Listed are 7 crystals that contain aluminium with their density of states near the Fermi level and maximum atomic spin moment, all calculated with PBE as implemented in GPAW.

```
crystal,DOS within 0.2 eV of the Fermi level (states/eV per atom),max. spin moment of an atom (μB)
Al2Fe3Mo3C2 (P-4m2),0.82,1.825
Mn6AlGe (P4/mmm),1.19,1.742
Al2Cu3Ru3 (R-3m),0.69,1.247
AlNiRhRu (F-43m),1.00,0.766
Al4CoNi2Ru (R-3m),0.46,0.753
AlCo (C2/m),0.69,0.555
AlCoRuGe (P4mm),0.35,0.474
```

As a rule, though not strictly, maximum atomic spin moments and densities of states near the Fermi level rise together in this table. The tendency does not hold for Al2Fe3Mo3C2 and Mn6AlGe. With a larger maximum atomic spin moment (1.825 μB against 1.742 μB), Al2Fe3Mo3C2 still has a lower density of states near the Fermi level (0.82 states/eV per atom against 1.19 states/eV per atom). A close maximum atomic spin moment, 0.766 μB against 0.753 μB, does not give AlNiRhRu and Al4CoNi2Ru a close density of states near the Fermi level, which is 1.00 states/eV per atom against 0.46 states/eV per atom. The 3 crystals that contain cobalt have a mean maximum atomic spin moment of 0.594 μB, the others one of 1.395 μB. Whether all of these crystals can be made is beyond what such calculations show. A few exist only as computed structures.